**Calculated maximum zone-centre phonon frequency without LO shift, density and formation energy for crystals that contain bismuth**

Calculated with PBE+D3(BJ) in CP2K 2026.2: maximum zone-centre phonon frequency without LO shift, density and formation energy of 8 crystals that contain bismuth. Unlike the other columns, the mean atomic mass needs no calculation. The formula fixes it.

| crystal | max. phonon at Γ, no LO shift (cm⁻¹) | density (g/cm³) | formation energy (eV/atom) | mean atomic mass (u) |
|---|---|---|---|---|
| LiBiBr4 (C2/m) | 245 | 5.0 | -1.233 | 89.3 |
| LaBi2 (Cmmm) | 126 | 9.8 | -0.762 | 185.6 |
| LiBiCl4 (C2/m) | 269 | 3.9 | -1.366 | 59.6 |
| Ga4Bi2SbP (I-42m) | 327 | 6.3 | -0.064 | 106.2 |
| Ag2Bi (P6/mmm) | 137 | 10.7 | 0.159 | 141.6 |
| BaBiS2Br (I4mm) | 258 | 5.1 | -1.257 | 98.1 |
| ZnAlCuBi2 (Pmmm) | 241 | 8.3 | 0.330 | 114.8 |
| LiBiI4 (C2/m) | 226 | 5.5 | -1.040 | 120.6 |

- Ga4Bi2SbP has the highest maximum zone-centre phonon frequency without LO shift in the table, 327 cm⁻¹. LaBi2 has the lowest, 126 cm⁻¹.
- Sorting by mean atomic mass brings out an inverse trend. A higher mean atomic mass generally means a lower maximum zone-centre phonon frequency without LO shift.
- The tendency does not always hold. For Ga4Bi2SbP, the mean atomic mass is higher than for LiBiBr4 (106.2 u against 89.3 u), and still its maximum zone-centre phonon frequency without LO shift is higher (327 cm⁻¹ against 245 cm⁻¹).
- Down the group the maximum zone-centre phonon frequency without LO shift drops without a break: LiBiCl4 269 cm⁻¹, LiBiBr4 245 cm⁻¹, LiBiI4 226 cm⁻¹.